The table gives calculated values of the volume per atom and density for 9 crystals that contain nitrogen. The calculations were done in VASP 6.6.1 with r2SCAN. It should be said that the mean atomic mass is taken from the formula and not from the calculations.

| crystal | structure | volume per atom (Å³) | mean atomic mass (u) | density (g/cm³) |
|---|---|---|---|---|
| LaYN2 | P4/mmm | 16.750 | 63.96 | 6.34 |
| YGaN2 | P4/mmm | 12.607 | 46.66 | 6.15 |
| ScAl5N6 | C2/m | 8.803 | 21.99 | 4.15 |
| Pb3SbN | Pm-3m | 26.228 | 151.47 | 9.59 |
| Nb4N | Pm-3m | 15.780 | 77.13 | 8.12 |
| YSc2In2N5 | C2/c | 12.618 | 47.85 | 6.30 |
| Ga6As3P2N | P3m1 | 19.966 | 59.92 | 4.98 |
| Hf3Ti4N7 | R-3m | 10.408 | 58.93 | 9.40 |
| BaN2 | C2/c | 18.420 | 55.11 | 4.97 |

The highest density is found for Pb3SbN and the lowest for ScAl5N6, with values of 9.59 g/cm³ and 4.15 g/cm³. As a rough trend, the density is higher for crystals whose mean atomic mass is higher. LaYN2 departs from this tendency: its mean atomic mass is higher than that of Hf3Ti4N7 (63.96 u against 58.93 u), yet its density is lower (6.34 g/cm³ against 9.40 g/cm³). LaYN2 is less dense than Hf3Ti4N7 even though its atoms are heavier on average. This follows from the extra room its atoms take up, 16.750 Å³ per atom against 10.408 Å³, since density is mean atomic mass over volume per atom. Ga6As3P2N and Hf3Ti4N7 are almost equal in mean atomic mass, at 59.92 u and 58.93 u, yet they differ clearly in density, which is 4.98 g/cm³ for Ga6As3P2N and 9.40 g/cm³ for Hf3Ti4N7.